The table lists energy above the bulk, minimum direct gap, electron affinity and ionisation energy for 8 single layers that contain sulfur. All values were calculated with PBE+D3(BJ) in the unnamed plane-wave code.

| crystal | energy above the bulk (J/m²) | minimum direct gap (eV) | electron affinity (eV) | ionisation energy (eV) |
|---|---|---|---|---|
| ZrHf2S6 | 0.40 | 1.2 | 5.2 | 6.36 |
| Li3AlGa2S6 | 0.34 | 2.7 | 4.2 | 6.98 |
| WS2 | 0.55 | 1.9 | 3.8 | 5.69 |
| Hf3Se2S4 | 0.40 | 0.9 | 5.1 | 5.83 |
| Hf3SeS5 | 0.39 | 1.1 | 5.1 | 6.04 |
| Nb2SeS3Br4 | 0.28 | 1.4 | 4.2 | 5.54 |
| Zr3Hf2S10 | 0.40 | 1.1 | 5.3 | 6.37 |
| ZrSeS | 0.42 | 0.6 | 5.3 | 5.78 |

- The mean electron affinity is 5.2 eV for the 4 crystals that contain hafnium and 4.4 eV for all others.
- A tendency is seen: as the electron affinity rises, the minimum direct gap mostly falls.
- Compare ZrHf2S6 (electron affinity 5.2 eV, minimum direct gap 1.2 eV) with Hf3Se2S4 (electron affinity 5.1 eV, minimum direct gap 0.9 eV). ZrHf2S6 has the larger electron affinity, yet the larger minimum direct gap.